We calculated the band gap, mean nearest-neighbour distance, effective hole mass and density of 12 crystals that contain zirconium with r2SCAN+D3(BJ) in VASP 6.6.1, and the table summarizes the results.

| crystal | structure | band gap (eV) | mean nearest-neighbour distance (Å) | hole mass (mₑ) | density (g/cm³) |
|---|---|---|---|---|---|
| ZrHfSe4 | P2/c | 0.69 | 2.67 | 0.544 | 6.4 |
| ZrHf4Se8S2 | P3m1 | 0.60 | 2.64 | 0.295 | 6.8 |
| ZrHfSe2S2 | Cm | 0.94 | 2.58 | 0.336 | 5.7 |
| ZrHfSe3S | C2/m | 0.61 | 2.63 | 0.282 | 6.1 |
| Zr3Se2S4 | P-1 | 0.94 | 2.59 | 0.727 | 4.3 |
| ZrSeS2 | Pm | 1.16 | 2.39 | 0.615 | 4.4 |
| Zr2HfSe3S3 | P3m1 | 0.91 | 2.60 | 0.330 | 5.4 |
| ZrHf2Se6 | C2/m | 0.72 | 2.66 | 0.549 | 6.7 |
| ZrHf3Se8 | C2/m | 0.74 | 2.66 | 0.539 | 6.9 |
| ZrHfSn2S8 | Pm | 1.30 | 2.54 | 0.780 | 4.6 |
| ZrHfSe3S | Cm | 0.76 | 2.61 | 0.301 | 6.0 |
| ZrHfSnSe6 | P3m1 | 0.68 | 2.69 | 0.303 | 6.2 |

The mean nearest-neighbour distance is largest for ZrHfSnSe6 (2.69 Å) and smallest for ZrSeS2 (2.39 Å). Crystals with a larger mean nearest-neighbour distance mostly have a smaller band gap, though this is a tendency and not a strict rule. Compare ZrHfSe4 with ZrHf4Se8S2. Although ZrHfSe4 has the larger mean nearest-neighbour distance (2.67 Å versus 2.64 Å), its band gap of 0.69 eV is larger than the 0.60 eV of ZrHf4Se8S2. ZrHf2Se6 is a further exception. Its mean nearest-neighbour distance is larger than that of ZrHfSe3S (C2/m) (2.66 Å against 2.63 Å), yet its band gap is larger than that of ZrHfSe3S (C2/m) (0.72 eV against 0.61 eV).